Crystals of three elements compared by Drude plasma energy and c-axis product of resistivity and mean free path

r2SCAN+rVV10 calculations in the unnamed code gave the Drude plasma energy and c-axis product of resistivity and mean free path listed here for 13 crystals of three elements. The mean atomic mass follows directly from the formula.

| crystal | Drude plasma energy (eV) | c-axis product of resistivity and mean free path (×10⁻¹⁶ Ω m²) | mean atomic mass (u) |
|---|---|---|---|
| AlCuRh2 (P4/mmm) | 4.910 | 7.035 | 74 |
| Al3Ni2Rh (P-3m1) | 6.314 | 7.551 | 50 |
| Al3CoNi2 (P-3m1) | 5.683 | 7.871 | 43 |
| NbAlRh2 (P4/mmm) | 6.406 | 8.589 | 81 |
| Al3Ni2Ag (P4/mmm) | 7.051 | 9.673 | 51 |
| Al3Co2Ag (P4/mmm) | 4.262 | 11.235 | 51 |
| AlCuPd2 (P4/mmm) | 4.950 | 12.376 | 76 |
| AlNi2Cu (P4/mmm) | 4.046 | 12.671 | 52 |
| NiAuSn2 (P-3m1) | 6.523 | 13.956 | 123 |
| AlRh2W (P4/mmm) | 5.398 | 14.888 | 104 |
| AlCuPt2 (P4/mmm) | 4.359 | 15.387 | 120 |
| AlRh2Mo (P4/mmm) | 5.290 | 15.398 | 82 |
| AuRhSn2 (P-3m1) | 6.970 | 18.341 | 134 |

At the extremes of c-axis product of resistivity and mean free path stand AuRhSn2 with 18.341 ×10⁻¹⁶ Ω m² and AlCuRh2 with 7.035 ×10⁻¹⁶ Ω m². The c-axis product of resistivity and mean free path mostly rises with the mean atomic mass: a higher mean atomic mass tends to come with a larger c-axis product of resistivity and mean free path. NbAlRh2 goes against this: its mean atomic mass is higher than that of AlNi2Cu (81 u against 52 u), yet its c-axis product of resistivity and mean free path is smaller (8.589 ×10⁻¹⁶ Ω m² against 12.671 ×10⁻¹⁶ Ω m²).